## Point defects in crystals that contain hafnium: calculated substitution energy and maximum gap near the Fermi level

Using r2SCAN+rVV10 in VASP 6.6.1, we calculate the substitution energy and maximum gap near the Fermi level for each of 6 point defects in crystals that contain hafnium. The table shows the values.

\begin{tabular}{lrrrr}
\hline
crystal & crystal structure & defect & substitution energy (eV) & max. gap near the Fermi level (eV) \\
\hline
HfPt2SnSe8 & P2/m & Ga-doped, cell of 24 atoms & 0.0 & 0.3 \\
ZrHf2Se4S2 & P3m1 & Sc-doped, cell of 36 atoms & 0.4 & 0.5 \\
HfSe2 & CdI2 type & Mo-doped, cell of 27 atoms & 3.6 & 0.5 \\
HfPtSn2S8 & P3m1 & Se-doped, cell of 36 atoms & 0.3 & 1.0 \\
HfSnS4 & P-3m1 & Al-doped, cell of 24 atoms & 3.6 & 1.1 \\
HfS2 & CdI2 type & Mg-doped, cell of 27 atoms & 4.2 & 1.4 \\
\hline
\end{tabular}

- The substitution energy ranges from 0.0 eV for Ga-doped HfPt2SnSe8 to 4.2 eV for Mg-doped HfS2.
- Crystals with a larger maximum gap near the Fermi level mostly have a higher substitution energy as well.
- Se-doped HfPtSn2S8 and Mo-doped HfSe2 go against this tendency: Se-doped HfPtSn2S8 has the larger maximum gap near the Fermi level (1.0 eV against 0.5 eV), yet its substitution energy is lower, 0.3 eV against 3.6 eV.